Calculated elastic constant C12, Poisson's ratio and density of crystals that contain arsenic

Using UPET 0.3.1, PET-MAD-S 1.6 calculations were carried out for 9 crystals that contain arsenic. The table holds their calculated elastic constant C12, Poisson's ratio and density.

```
crystal            C12 (GPa)  Poisson's ratio  density (g/cm³)
LaAs (rock salt)          14            0.206              6.1
CuGeAsTe (R3m)            48            0.320              5.7
Ga6SbAs3N2 (P3m1)         65            0.309              5.6
LiSn2As2 (R-3m)           29            0.291              5.6
ZnBeSn2As4 (I-4)          43            0.243              5.3
Al2Ga2Sb3As (R3m)         35            0.258              4.8
Ga2CuAsS2 (I-4m2)         29            0.286              4.7
NaMgAs (P4/nmm)            5            0.229              3.0
Ca3AsF3 (Pm-3m)           16            0.203              2.7
```

Of all entries, CuGeAsTe gave the highest Poisson's ratio (0.320) and Ca3AsF3 the lowest (0.203). The elastic constant C12 mostly rose with the Poisson's ratio across the table. Against this, LiSn2As2 had a higher Poisson's ratio than ZnBeSn2As4 (0.291 and 0.243), while its elastic constant C12 was lower (29 GPa and 43 GPa). NaMgAs and Ca3AsF3 did not follow the tendency either. Although NaMgAs had the higher Poisson's ratio, 0.229 to 0.203, its elastic constant C12 of 5 GPa was lower than the 16 GPa found for Ca3AsF3.